### Computed gap between filled and empty levels and outward shift of the neighbours for a set of oxygen vacancies in crystals that contain oxygen

The following table gathers calculated values of the gap between filled and empty levels and outward shift of the neighbours for 7 oxygen vacancies in crystals that contain oxygen. All of them come from PBEsol calculations carried out in the unnamed code.

```
crystal	crystal structure	defect	gap between filled and empty levels (eV)	mean outward shift of neighbours (Å)
Ba2ZrTiO6	Fm-3m	O vacancy (site 2 of 3), cell of 29 atoms	0.000	0.1
Ta3NbN4O4	Cm	O vacancy (site 4 of 4), cell of 35 atoms	0.130	0.0
Mg3MnO4	C2/m	O vacancy (next to 5 Mg and 1 Mn), cell of 31 atoms	0.632	0.0
In2O3	R3m	O vacancy (site 2 of 3), cell of 34 atoms	0.830	-0.1
ZrTiGe2O8	C222	O vacancy (next to 2 Ge, 2 O and 1 Ti), cell of 35 atoms	1.548	0.1
Mg5Zn2O7	C2/m	O vacancy (next to 3 Mg and 3 Zn), cell of 55 atoms	2.290	-0.1
Si6GeSnO16	C2	O vacancy (site 3 of 8), cell of 23 atoms	3.719	-0.3
```

The gap between filled and empty levels is largest for the O vacancy in Si6GeSnO16 (3.719 eV) and smallest for the O vacancy in Ba2ZrTiO6 (0.000 eV). On the whole, the gap between filled and empty levels is smaller in crystals whose outward shift of the neighbours is larger, although not in every case. One exception is the O vacancy in ZrTiGe2O8: its outward shift of the neighbours of 0.1 Å is larger than that of the O vacancy in Ta3NbN4O4 (0.0 Å), but its gap between filled and empty levels, 1.548 eV, is larger than the 0.130 eV of the O vacancy in Ta3NbN4O4.